### Crystals of space group Fm-3m: mean nearest-neighbour distance and net spin moment per atom

The table lists the mean nearest-neighbour distance and net spin moment per atom of 13 crystals of space group Fm-3m, calculated with PBE in Quantum ESPRESSO. These calculations say nothing about whether each crystal can be made. Some of the crystals exist only on paper.

| crystal | mean nearest-neighbour distance (Å) | net moment per atom (μB) |
|---|---|---|
| HfMnF6 | 2.0266 | 0.62 |
| Co21Pt2B6 | 2.1191 | 0.93 |
| Ba2CdOsO6 | 2.1798 | 0.20 |
| Ba2NbRuO6 | 2.1938 | 0.10 |
| Rb2NaCrF6 | 2.2006 | 0.30 |
| RbKCo2F6 | 2.2369 | 0.00 |
| Cs2NaCrF6 | 2.2408 | 0.30 |
| K3MoF6 | 2.3387 | 0.30 |
| FeNi3 | 2.4419 | 1.12 |
| Ni3Pd | 2.5139 | 0.57 |
| Li6CoCl8 | 2.5141 | 0.20 |
| FeMo3 | 2.6808 | 0.52 |
| K2ReBr6 | 2.8059 | 0.33 |

Sorted by net spin moment per atom, the crystals show no systematic order in mean nearest-neighbour distance.